We begin with a table of 11 crystals that contain phosphorus, giving the mean nearest-neighbour distance and density of states near the Fermi level of each as calculated with PBEsol in the program Quantum ESPRESSO.

```
crystal,mean nearest-neighbour distance (Å),DOS within 0.2 eV of the Fermi level (states/eV per atom)
WMoP3N (Cm),2.046,0.174
Hg2PH (R3m),2.134,0.330
BP (WC type),2.171,0.310
CoP (Pnma),2.177,0.503
Ru2P3 (P6_3/mmc),2.352,0.625
Ga3SbP2 (P3m1),2.414,0.034
VP2 (P6/mmm),2.438,0.832
TaNb3P4 (C2/m),2.456,0.704
GePbP2 (I-42d),2.470,0.042
HfPdSiP (P4/nmm),2.583,0.577
LaCuPS (P4/nmm),2.624,0.221
```

No clear tendency links the densities of states near the Fermi level to the mean nearest-neighbour distances of these crystals. At one end of the range of mean nearest-neighbour distances stands LaCuPS, with 2.624 Å. At the other end is WMoP3N, with 2.046 Å.